Each row is one of 11 crystals that contain molybdenum, with its mean nearest-neighbour distance and net spin moment per atom as calculated with LDA in Quantum ESPRESSO.

| crystal | structure | mean nearest-neighbour distance (Å) | net moment per atom (μB) |
|---|---|---|---|
| Ga2FeMoGe2 | P-4m2 | 2.4874 | 0.38 |
| Sr2MnMoO6 | P4/mmm | 2.0468 | 0.26 |
| CsKMoF6 | F-43m | 2.1743 | 0.22 |
| HfTiMoO6 | P3m1 | 2.0698 | 0.22 |
| Sr2CrMoO6 | P4/mmm | 2.0524 | 0.19 |
| Au3Mo | Fm-3m | 2.7633 | 0.09 |
| RbMo2O6 | Fd-3m | 2.0476 | 0.09 |
| RbFeMo2O8 | P-3m1 | 1.8549 | 0.08 |
| Ta2NbMoO8 | Cmm2 | 1.9841 | 0.08 |
| CoMoSi | half-Heusler | 2.3598 | 0.00 |
| VMoN2 | P4/mmm | 2.0758 | 0.00 |

There is no obvious connection in this table between the mean nearest-neighbour distance of a crystal and its net spin moment per atom. A pair worth pointing out is Sr2MnMoO6 and RbMo2O6, whose mean nearest-neighbour distance is nearly equal at 2.0468 Å and 2.0476 Å while their net spin moment per atom clearly isn't, at 0.26 μB and 0.09 μB.